# Table of minimum direct gap, mean nearest-neighbour distance and density for crystals that contain nitrogen

The minimum direct gap, mean nearest-neighbour distance and density below were calculated for 13 crystals that contain nitrogen with optB88-vdW, using CP2K.

| crystal | minimum direct gap (eV) | mean nearest-neighbour distance (Å) | density (g/cm³) |
|---|---|---|---|
| CuBC4N4 (P-43m) | 3.5 | 1.28 | 1.863 |
| BN (P-6m2) | 4.5 | 1.45 | 2.299 |
| SiCN2 (Pmn2_1) | 2.4 | 1.55 | 3.119 |
| SrCN2 (R-3m) | 4.0 | 1.59 | 3.046 |
| WN2 (P-6m2) | 1.4 | 1.66 | 12.126 |
| Si3Ge3N8 (P-6) | 3.0 | 1.78 | 4.229 |
| AlN (wurtzite) | 4.3 | 1.89 | 3.235 |
| Ge3N4 (Fd-3m) | 1.7 | 1.96 | 6.237 |
| Y3Sc2GaN6 (Cm) | 0.9 | 2.18 | 5.320 |
| HfNCl (Pmmn) | 2.3 | 2.27 | 6.680 |
| YGaN2 (R-3m) | 1.6 | 2.28 | 6.305 |
| HfNCl (R-3m) | 2.6 | 2.32 | 7.458 |
| HfBrN (Pmmn) | 2.3 | 2.33 | 7.145 |

A larger mean nearest-neighbour distance tends to go with a higher density. Y3Sc2GaN6 goes against this: its mean nearest-neighbour distance is larger than that of WN2 (2.18 Å against 1.66 Å), yet its density is lower (5.320 g/cm³ against 12.126 g/cm³). HfBrN has the largest mean nearest-neighbour distance in the table, 2.33 Å, and CuBC4N4 the smallest mean nearest-neighbour distance, 1.28 Å.